A table of surface energy and minimum direct gap for films that contain nitrogen

The table below lists the surface energy and minimum direct gap of 12 films that contain nitrogen, all calculated with r2SCAN in the unnamed plane-wave code.

```
crystal	crystal structure	film	surface energy (J/m²)	minimum direct gap (eV)
Sc2InN3(10-10)	P-3m1	11.1 Å	3.1	0.534
In5AsP3N(010)	Imm2	4.1 Å	0.6	0.745
AcN(10-10)	wurtzite	3.7 Å	0.7	0.795
InBPN(11-20)	P3m1	5.1 Å	0.8	0.912
Lu2YN3(010)	Immm	4.8 Å	1.2	0.918
YScInN3(11-20)	P3m1	8.4 Å	2.3	1.041
Ba2ZnAsN(010)	P2_1/m	8.3 Å	0.8	1.066
CdGeN2(010)	Pna2_1	10.3 Å	1.6	1.463
Li5NCl2(11-20)	R-3m	9.0 Å	0.5	2.053
ZrZnN2(11-20)	P3m1	8.2 Å	1.6	2.538
Si3N4(0001)	P6_3/m	5.8 Å	2.9	2.793
ScAlN2(010)	Pna2_1	13.7 Å	1.9	3.062
```

At the top end of the minimum direct gap range sits ScAlN2(010) with 3.062 eV, and at the bottom end sits Sc2InN3(10-10) with 0.534 eV. For these crystals, surface energy and minimum direct gap do not follow each other in any clear way. Of the crystals listed, 4 contain indium. Their mean minimum direct gap is 0.808 eV, while the others have a mean of 1.836 eV.